## Mean nearest-neighbour distance, ionisation energy, surface energy and electron affinity across films that contain gallium

The table lists the mean nearest-neighbour distance, ionisation energy, surface energy and electron affinity of 10 films that contain gallium, all calculated with PBEsol in VASP.

| crystal | crystal structure | film | mean nearest-neighbour distance (Å) | ionisation energy (eV) | surface energy (J/m²) | electron affinity (eV) |
|---|---|---|---|---|---|---|
| BaLiGaP2(100) | I-4m2 | 7.9 Å | 2.49 | 3.8 | 0.770 | 3.73 |
| Al2Ga3Sb5(100) | Imm2 | 8.7 Å | 2.65 | 4.7 | 0.588 | 4.10 |
| GaIn4As4P(100) | I-4m2 | 6.3 Å | 2.56 | 4.9 | 0.630 | 4.67 |
| Ga2In3As5(11-20) | R3m | 8.4 Å | 2.51 | 5.0 | 0.534 | 3.98 |
| Ga3As2P(10-10) | P6_3mc | 6.8 Å | 2.37 | 5.0 | 0.619 | 3.95 |
| GaIn2SbAs2(010) | Cm | 4.3 Å | 2.52 | 5.0 | 0.426 | 3.74 |
| AlGaAsP(010) | Pmc2_1 | 13.6 Å | 2.38 | 5.2 | 0.619 | 4.21 |
| GaCuS2(11-20) | P3m1 | 5.6 Å | 2.22 | 5.3 | 0.368 | 4.44 |
| AlGa3AsP3(11-20) | R3m | 7.8 Å | 2.35 | 5.4 | 0.833 | 4.27 |
| Al3Ga2As3P2(11-20) | R3m | 5.9 Å | 2.39 | 5.4 | 0.865 | 5.10 |

The ionisation energy and the mean nearest-neighbour distance tend to move in opposite directions. Where the ionisation energy is higher, the mean nearest-neighbour distance is mostly smaller. Compare GaIn4As4P(100) and BaLiGaP2(100): the ionisation energy is 4.9 eV for GaIn4As4P(100) and 3.8 eV for BaLiGaP2(100), while the mean nearest-neighbour distance is 2.56 Å and 2.49 Å. Against the tendency, the mean nearest-neighbour distance of GaIn4As4P(100) is larger. Of all entries, Al2Ga3Sb5(100) has the largest mean nearest-neighbour distance, 2.65 Å, and GaCuS2(11-20) the smallest, 2.22 Å.